We calculated the minimum direct gaps of 6 crystals of space group R-3m with GLLB-SC in GPAW 26.7.0, and the table collects the results. A relaxation with PBE preceded these calculations and fixed the structures. The formula alone fixes the mean atomic mass, so this column is not a calculated result.

```
crystal	mean atomic mass (u)	minimum direct gap (eV)
PtPbBr6	110.2	2.010
InP	72.9	1.103
Ca2SbF	55.2	2.364
SiGe	50.4	1.198
AlAgO2	41.7	3.898
SnSiO4	35.1	4.461
```

Of all entries, SnSiO4 has the largest minimum direct gap (4.461 eV) and InP has the smallest (1.103 eV). Comparing any two crystals, the one with the larger minimum direct gap usually has the lower mean atomic mass. For PtPbBr6 and InP, the minimum direct gap is 2.010 eV and 1.103 eV, and the mean atomic mass is 110.2 u and 72.9 u. Here the crystal with the larger minimum direct gap has the higher mean atomic mass, against the tendency.